For 9 crystals of three elements we calculated the minimum direct gaps with PBEsol, running CP2K 2026.2, and the results are summarised below. The geometries used here come from an earlier relaxation with HSE06. Unlike the other columns, the mean atomic mass comes straight from the formula rather than from the calculations.

```
crystal          minimum direct gap (eV)  mean atomic mass (u)
Sc6TeO12 (R-3)                     3.627                 31.02
NbGaO4 (P2/c)                      3.212                 37.77
Y3NbO7 (Cmcm)                      3.107                 42.87
LaNbO4 (C2/c)                      3.888                 49.30
Ba2Sn3O8 (C2/m)                    2.629                 58.37
LaCuO2 (R-3m)                      2.555                 58.61
Ba3MoO6 (C2/m)                     2.402                 60.39
Ba2Cu2O3 (C2/m)                    1.964                 64.25
Ba4CaO5 (I4/m)                     1.994                 66.94
```

The mean atomic mass generally runs against the minimum direct gap: where one is larger, the other is usually lower. Not every pair fits. LaNbO4 has a minimum direct gap of 3.888 eV and NbGaO4 one of 3.212 eV, yet the mean atomic mass of LaNbO4 (49.30 u) is higher than that of NbGaO4 (37.77 u). The largest minimum direct gap belongs to LaNbO4 (3.888 eV), the smallest minimum direct gap to Ba2Cu2O3 (1.964 eV). Splitting the table, the 4 crystals that contain barium give a mean minimum direct gap of 2.247 eV, the remainder 3.278 eV.